## Results for crystals that contain antimony: volume per atom and formation energy

Listed below are the volume per atom and formation energy of 12 crystals that contain antimony, as calculated with PBE using VASP 6.6.1.

| crystal | volume per atom (Å³) | formation energy (eV/atom) |
|---|---|---|
| Fe3CuSbP (Pmc2_1) | 13.46 | 0.041 |
| Co4SiSb2 (I4/mcm) | 14.24 | -0.148 |
| Ni2Pd3Sb2 (Ibam) | 15.92 | -0.301 |
| Sb4PClO4 (C2/m) | 17.91 | -0.885 |
| Ga7Sb3P4 (R3) | 24.32 | -0.265 |
| SrHfSb2S2 (P4mm) | 24.67 | -0.982 |
| Tb4CoSb9 (C2/m) | 26.38 | -0.635 |
| Ga2SbAs (Ima2) | 26.85 | -0.222 |
| Al3Sb2As (P-4m2) | 27.91 | -0.244 |
| In6Sb3As2P (P3m1) | 32.45 | -0.145 |
| AlGaIn4Sb6 (P3m1) | 34.36 | -0.117 |
| Cs3BiSbI9 (P3m1) | 50.33 | -1.067 |

The volume per atom is largest for Cs3BiSbI9 (50.33 Å³) and smallest for Fe3CuSbP (13.46 Å³). A systematic dependence of the volume per atom on the formation energy cannot be identified from these data. Calculations with PBE typically give slightly too large volumes and, as a consequence, slightly too low densities.